The table lists maximum shift of a host atom and outward shift of the neighbours for 7 point defects in crystals that contain silicon, calculated with rigid-ion Morse in LAMMPS.

\begin{tabular}{lrrrr}
\hline
crystal & crystal structure & defect & max. shift of a host atom (Å) & mean outward shift of neighbours (Å) \\
\hline
SiGe3O8 & Immm & Si-on-Ge antisite (site 2 of 2), cell of 36 atoms & 0.0 & -0.04 \\
SiGeO4 & Pmn2\_1 & Si-on-Ge antisite, cell of 48 atoms & 0.0 & -0.04 \\
SnSiO4 & Cmmm & Si-on-Sn antisite, cell of 24 atoms & 0.3 & -0.13 \\
Si2GeO6 & C2 & Si-on-Ge antisite, cell of 36 atoms & 0.1 & -0.10 \\
TiSi3O8 & C2/m & Ti-on-Si antisite (site 2 of 2), cell of 36 atoms & 0.1 & 0.08 \\
Si2GeSnO8 & Cmm2 & Sn-on-Si antisite (site 1 of 2), cell of 24 atoms & 0.2 & 0.13 \\
TiSiO4 & Cmmm & Ti-on-Si antisite, cell of 24 atoms & 0.1 & 0.07 \\
\hline
\end{tabular}

Within these crystals, outward shift of the neighbours says little about maximum shift of a host atom. The largest outward shift of the neighbours in the table belongs to the Sn-on-Si antisite in Si2GeSnO8 (0.13 Å), the smallest to the Si-on-Sn antisite in SnSiO4 (-0.13 Å).